## Computed density and volume per atom of selected crystals that contain nickel

The table lists the density and volume per atom of 10 crystals that contain nickel, calculated with PET-OMat-S in UPET 0.3.1. The mean atomic mass was not calculated with the method above. It follows from the chemical formula.

```
crystal             mean atomic mass (u)  density (g/cm³)  volume per atom (Å³)
Ni2Pt4SiGe2 (Amm2)                 119.0             13.6                  14.5
Ni4Pd3Pt4Si5 (Pm)                   92.2             10.9                  14.1
AlNi (Pmmn)                         42.8              5.7                  12.5
NiPd3Si8 (Pm-3m)                    50.2              5.4                  15.6
Ti7NiSi8 (Cm)                       38.7              4.4                  14.7
Co3NiPdPt (Pmm2)                    89.5             11.8                  12.6
Ni9PdPt2 (Cmmm)                     85.4             11.7                  12.1
Al4NiPt3 (R3)                       94.0             10.9                  14.3
Ni3Cu (P-6m2)                       59.9              9.0                  11.0
TlNiO3 (R3c)                        62.2              9.0                  11.5
```

Among these crystals, the density is highest for Ni2Pt4SiGe2 (13.6 g/cm³) and lowest for Ti7NiSi8 (4.4 g/cm³). Crystals with a higher mean atomic mass mostly have a higher density as well. Compared with Co3NiPdPt, Al4NiPt3 has a higher mean atomic mass (94.0 u against 89.5 u) but a lower density (10.9 g/cm³ against 11.8 g/cm³), which runs against the trend. Density is the mean atomic mass divided by the volume per atom. For Al4NiPt3 the volume per atom is 14.3 Å³, against 12.6 Å³ for Co3NiPdPt, and this outweighs the heavier atoms of Al4NiPt3, which is therefore the less dense crystal. The 5 crystals that contain platinum have a mean density of 11.8 g/cm³, while the others have one of 6.7 g/cm³.